Below you'll find 8 crystals of space group P4/mmm that contain lead with their longitudinal speed of sound, volume per atom and Debye temperature. These are calculated values. The method was LDA, run in GPAW.

| crystal | longitudinal speed of sound (km/s) | volume per atom (Å³) | elastic Debye temperature (K) |
|---|---|---|---|
| Ca2ZrPbO6 | 6.695 | 13.687 | 492 |
| Sr2ZrPbO6 | 6.301 | 14.021 | 477 |
| Ba2ZrPbO6 | 5.992 | 14.605 | 460 |
| TaPbNO2 | 5.865 | 12.871 | 460 |
| Pb2SeS | 3.577 | 26.183 | 225 |
| LaPdPb2 | 3.225 | 24.352 | 181 |
| LaPd2Pb | 3.420 | 20.872 | 165 |
| SnPb | 2.686 | 27.365 | 118 |

Volume per atom and Debye temperature mostly move in opposite directions. Where the volume per atom is larger, the Debye temperature is usually lower. Pb2SeS is one case that doesn't fit. Its volume per atom of 26.183 Å³ is larger than the 20.872 Å³ of LaPd2Pb. Its Debye temperature of 225 K is higher than the 165 K of LaPd2Pb. The largest volume per atom belongs to SnPb, with 27.365 Å³. The smallest belongs to TaPbNO2, with 12.871 Å³. Moving one element down its group, we get Ca2ZrPbO6 13.687 Å³, Sr2ZrPbO6 14.021 Å³, Ba2ZrPbO6 14.605 Å³. The volume per atom is higher at each step.

LDA usually gives volumes slightly smaller than measured. So its densities are slightly too high. One limit applies to the whole list. The calculations do not show whether the crystals can be made, and some are only on paper.